# Calculated band gap, volume per atom and density of states near the Fermi level for crystals that contain zirconium

Here we look at 10 crystals that contain zirconium. Their band gap, volume per atom and density of states near the Fermi level were calculated with SCAN, using GPAW 26.7.0, and are given in the table. Unlike the other columns, the mean atomic mass is taken from the formula and not from the calculations.

\begin{tabular}{lrrrr}
\hline
crystal & mean atomic mass (u) & band gap (eV) & volume per atom (Å³) & DOS within 0.2 eV of the Fermi level (states/eV per atom) \\
\hline
ZrHf (R-3m) & 135 & 0.00 & 22.4 & 1.4 \\
ZrHf (CsCl type) & 135 & 0.00 & 22.0 & 1.7 \\
ZrCu2Au (Heusler) & 104 & 0.00 & 15.0 & 0.5 \\
ZrRu (CsCl type) & 96 & 0.00 & 17.2 & 0.2 \\
ZrCu2Ag (Heusler) & 82 & 0.00 & 15.3 & 0.7 \\
ZrZn2 (cubic Laves) & 74 & 0.00 & 16.2 & 1.2 \\
ZrAlCu2 (Heusler) & 61 & 0.00 & 14.8 & 0.3 \\
ZrP (P6\_3/mmc) & 61 & 0.00 & 18.6 & 0.3 \\
ZrN (rock salt) & 53 & 0.00 & 12.0 & 0.3 \\
ZrB2 (P6/mmm) & 38 & 0.00 & 10.2 & 0.1 \\
\hline
\end{tabular}

Most of the time, the crystals whose mean atomic mass is higher are also the ones whose volume per atom is larger. This does not hold for ZrCu2Au and ZrP, though: the mean atomic mass of ZrCu2Au is higher (104 u compared with 61 u), yet its volume per atom is smaller than that of ZrP (15.0 Å³ compared with 18.6 Å³).